# Volume per atom and band gap of crystals of space group R3m that contain sulfur

The table lists the volume per atom and band gap of 15 crystals of space group R3m that contain sulfur, all calculated with r2SCAN in the unnamed code.

```
crystal,volume per atom (Å³),band gap (eV)
RbYbSeS,28.499,0.000
CuAg3Ge4P4S4,20.807,0.000
ZrAgS2,19.492,0.000
Hg2TeS,30.658,0.000
TiRe3Te4S4,22.452,0.000
GeSnSeS,24.804,0.385
HfTeS,27.556,0.465
GaCdAsS,23.919,0.999
Mg2Hg2SeS3,25.163,1.000
ZrSnS3,26.335,1.034
Cd5SeS4,26.047,1.185
NbCu3Se3S,22.157,1.566
AlCdAsS,23.847,1.754
Be3CdTe2S2,21.211,1.811
ZnAlAsS,21.272,1.818
```

Averaged over the 3 crystals that contain arsenic, the band gap is 1.524 eV, against 0.621 eV for the others. The band gap and the volume per atom show no evident connection here.

These results do not indicate which of the crystals can be prepared. Some of them have so far existed only on paper.